Crystals that contain cadmium: formation energy, minimum optical phonon frequency, elastic constant C13 and density

The following table gathers calculated formation energy, minimum optical phonon frequency, elastic constant C13 and density for 11 crystals that contain cadmium. The calculations were performed in UPET at the PET-MAD-S 1.6 level.

| crystal | structure | formation energy (eV/atom) | min. optical phonon at Γ (cm⁻¹) | C13 (GPa) | density (g/cm³) |
|---|---|---|---|---|---|
| Cd2Sn2Se3S | R3m | −0.537 | 31 | 44.54 | 6.22 |
| Be3Cd4Te6Se | R3m | −0.491 | 20 | 28.97 | 5.46 |
| MgCd4Te3Se2 | I-4m2 | −0.781 | 29 | 36.16 | 5.27 |
| Cd2PbSe3 | P-3m1 | −0.665 | 46 | 43.40 | 7.41 |
| K4Cd2CS2 | P4/mmm | −0.111 | 18 | 14.03 | 3.14 |
| Li2MgCd | P6_3/mmc | −0.100 | −32 | 5.04 | 2.97 |
| CdPbAs2 | I-42d | −0.055 | 40 | 41.74 | 6.52 |
| Cd4HgTe5 | P3m1 | −0.507 | 11 | 25.08 | 6.06 |
| BeCd4Te5 | R3m | −0.509 | 19 | 27.81 | 5.58 |
| CdSnBiSb | R3m | −0.028 | 29 | 20.14 | 6.35 |
| CdPbTe2 | P3m1 | −0.424 | 15 | 21.16 | 5.84 |

Taken as a whole, the table shows the elastic constant C13 increasing with the minimum optical phonon frequency, albeit not in every case. Compare CdSnBiSb with BeCd4Te5. With 29 cm⁻¹ against 19 cm⁻¹, CdSnBiSb has a higher minimum optical phonon frequency, yet its elastic constant C13 of 20.14 GPa is lower than the 27.81 GPa of BeCd4Te5.

In the table of phonon frequencies, a negative value denotes an imaginary frequency, which indicates that the structure is not stable in this form.